### Computed density of states near the Fermi level and Fermi velocity for crystals of two elements

We calculate density of states near the Fermi level and Fermi velocity for 9 crystals of two elements with LDA+SOC, running GPAW, and list the results below. The structures come from an earlier relaxation with r2SCAN, a different method from the one used here. Unlike the other columns, the mean atomic mass is read off the formula rather than computed.

| crystal | DOS within 0.2 eV of the Fermi level (states/eV per atom) | mean atomic mass (u) | mean Fermi velocity (×10⁵ m/s) |
|---|---|---|---|
| Zn2Ge (antifluorite) | 0.22 | 67.8 | 10.306 |
| NbC (rock salt) | 0.37 | 52.5 | 7.976 |
| NbW3 (Cmmm) | 0.41 | 161.1 | 7.003 |
| NbW (Cmme) | 0.65 | 138.4 | 5.924 |
| TaW (Cmme) | 0.72 | 182.4 | 5.447 |
| NbRe3 (Cmmm) | 1.03 | 162.9 | 4.782 |
| RuW (P4/nmm) | 1.16 | 142.5 | 3.853 |
| Nb2C (CdI2 type) | 0.49 | 65.9 | 2.894 |
| Sc2C (CdI2 type) | 0.95 | 34.0 | 2.069 |

The table shows the Fermi velocity mostly running against the density of states near the Fermi level: higher density of states near the Fermi level, lower Fermi velocity. TaW and Nb2C do not fit the tendency. With the higher density of states near the Fermi level (0.72 states/eV per atom against 0.49 states/eV per atom), TaW still has the higher Fermi velocity (5.447 ×10⁵ m/s against 2.894 ×10⁵ m/s). Zn2Ge has the highest Fermi velocity in the table, at 10.306 ×10⁵ m/s, and Sc2C the lowest, at 2.069 ×10⁵ m/s.